Crystals that contain sulfur and their mean nearest-neighbour distance, density and formation energy

Here you find calculated mean nearest-neighbour distance, density and formation energy for 9 crystals that contain sulfur. The method is PET-OMAD-S, and the program is UPET. Note the difference: the mean atomic mass is not computed. It is fixed by the formula.

| crystal | structure | mean nearest-neighbour distance (Å) | density (g/cm³) | mean atomic mass (u) | formation energy (eV/atom) |
|---|---|---|---|---|---|
| SnPb3Se2S2 | Pmmm | 2.967 | 7.51 | 120 | -0.50 |
| ScTaPb2S6 | Pmma | 2.520 | 6.24 | 83 | -0.97 |
| SnS2 | rutile | 2.508 | 4.36 | 61 | -0.26 |
| GeSnS2 | Cmc2_1 | 2.469 | 4.85 | 64 | -0.37 |
| NbS2 | rutile | 2.417 | 4.43 | 52 | -0.97 |
| Sr3Nb4Pb3S16 | C2/m | 2.401 | 4.29 | 68 | -1.01 |
| TaNbS5 | Pm | 2.363 | 4.32 | 62 | -0.68 |
| TlCuS2 | I-42d | 2.349 | 6.33 | 83 | -0.26 |
| Zn3BeSeS3 | R3m | 2.249 | 4.22 | 48 | -0.81 |

SnPb3Se2S2 has the highest density in the table, with 7.51 g/cm³. Zn3BeSeS3 has the lowest density, with 4.22 g/cm³. As a rule, a higher mean atomic mass comes with a higher density. There may be exceptions. Compare Sr3Nb4Pb3S16 (mean atomic mass 68 u, density 4.29 g/cm³) with NbS2 (mean atomic mass 52 u, density 4.43 g/cm³). Sr3Nb4Pb3S16 has the higher mean atomic mass, yet the lower density. Sr3Nb4Pb3S16 has the heavier atoms, but it is the less dense crystal. The reason is the space per atom. It is 26.36 Å³ for Sr3Nb4Pb3S16 and 19.60 Å³ for NbS2. Density is mean atomic mass over volume per atom. 3 crystals in the table contain lead. Their mean density is 6.01 g/cm³. For the others, the mean is 4.75 g/cm³.